### Calculated band gap and ionisation energy for films with (010) faces that contain germanium

For 7 films with (010) faces that contain germanium, we calculated the band gap and ionisation energy with HSE06@PBE in GPAW 26.7.0, and the results are collected below. The crystal structures were relaxed beforehand with PBE.

| crystal | crystal structure | film | band gap (eV) | ionisation energy (eV) |
|---|---|---|---|---|
| Ag2GeS3(010) | Cmc2_1 | 10.6 Å | 2.00 | 6.44 |
| ZnGeN2(010) | Pna2_1 | 6.5 Å | 2.75 | 6.89 |
| GeSnO4(010) | Pmn2_1 | 9.3 Å | 3.00 | 9.48 |
| Ge2SnTe2S(010) | Cm | 6.3 Å | 0.94 | 4.97 |
| Si7Ge(010) | Cmm2 | 9.5 Å, H-capped | 1.31 | 4.89 |
| Ge2SnTe3(010) | Cm | 4.3 Å | 0.96 | 4.86 |
| Si3Ge(010) | Imm2 | 12.9 Å, H-capped | 1.19 | 4.80 |

A higher ionisation energy tends to go with a larger band gap, although not in every case. One exception is Ge2SnTe2S(010) against Si3Ge(010): Ge2SnTe2S(010) has the higher ionisation energy (4.97 eV against 4.80 eV), yet its band gap is smaller, at 0.94 eV compared with 1.19 eV. The ionisation energy ranges from 4.80 eV for Si3Ge(010) up to 9.48 eV for GeSnO4(010).